Below are the band gaps of 9 crystals of three elements. They were calculated with HSE06@PBE. The program was GPAW. All structures had already been relaxed with PBE. This is a different method from the one used for the values. Unlike the other columns, the mean atomic mass does not come from the calculations. It is read off the formula.

| crystal | structure | mean atomic mass (u) | band gap (eV) |
|---|---|---|---|
| BiSeCl | Pnma | 108 | 2.21 |
| CsLiBr2 | P4/mmm | 75 | 3.72 |
| Al3NO3 | R-3m | 20 | 5.57 |
| Ta3SbO10 | Pmm2 | 59 | 2.51 |
| Na4BrCl3 | I4/mmm | 35 | 5.91 |
| InI3O9 | P6_3 | 49 | 4.78 |
| GaTlF4 | I-4m2 | 58 | 5.49 |
| Cs6InAs3 | P2_1/m | 114 | 1.16 |
| GaAl3As4 | P-4m2 | 56 | 1.99 |

The table shows a tendency. The band gap mostly falls as the mean atomic mass grows. CsLiBr2 and GaAl3As4 go against this tendency. The mean atomic mass of CsLiBr2 is higher, at 75 u against 56 u. Yet its band gap is larger, at 3.72 eV against 1.99 eV. Among these crystals, the band gap is largest for Na4BrCl3 (5.91 eV). It is smallest for Cs6InAs3 (1.16 eV). The mean atomic mass is almost equal for Ta3SbO10 (59 u) and GaTlF4 (58 u). The band gap is not. It is 2.51 eV for Ta3SbO10 and 5.49 eV for GaTlF4.